For 11 crystals of three elements, the elastic constant C12 and shear modulus have been calculated with MACE-MPA-0, using MACE. The results are collected in the table below.

\begin{tabular}{lrr}
\hline
crystal & C12 (GPa) & shear modulus (GPa) \\
\hline
CaZn5O6 (P3m1) & 91.60 & 15.7 \\
Be4GaRe (F-43m) & 183.42 & 74.3 \\
LiRu2W (Heusler) & 176.53 & 95.4 \\
MgTiO3 (cubic perovskite) & 98.88 & 74.0 \\
Al2TeC (I-42d) & 56.92 & 42.1 \\
W2MoN3 (I4/mmm) & 430.39 & 89.0 \\
Ti2VC3 (I4/mmm) & 221.28 & 199.2 \\
Sr3ZnO (Pm-3m) & 19.68 & 23.0 \\
Ga2BP3 (P3m1) & 64.48 & 43.0 \\
ZrTa7C8 (I4/mmm) & 187.66 & 219.3 \\
NbIr6Ge6 (P6/mmm) & 186.77 & 54.0 \\
\hline
\end{tabular}

Of the crystals in the table, W2MoN3 has the highest elastic constant C12, at 430.39 GPa, and Sr3ZnO the lowest, at 19.68 GPa. On the whole, elastic constant C12 and shear modulus move in the same direction across the table, although individual crystals depart from this.

One departure from the trend concerns CaZn5O6 and Al2TeC. With an elastic constant C12 of 91.60 GPa, CaZn5O6 lies above Al2TeC at 56.92 GPa, but its shear modulus, 15.7 GPa, is lower than that of Al2TeC, 42.1 GPa. A similar departure is observed when W2MoN3 is compared with ZrTa7C8. The elastic constant C12 is higher for W2MoN3 (430.39 GPa) than for ZrTa7C8 (187.66 GPa), whereas the shear modulus of W2MoN3 (89.0 GPa) is lower than that of ZrTa7C8 (219.3 GPa). The 3 crystals that contain oxygen have a mean elastic constant C12 of 70.05 GPa, compared with 188.43 GPa for the others.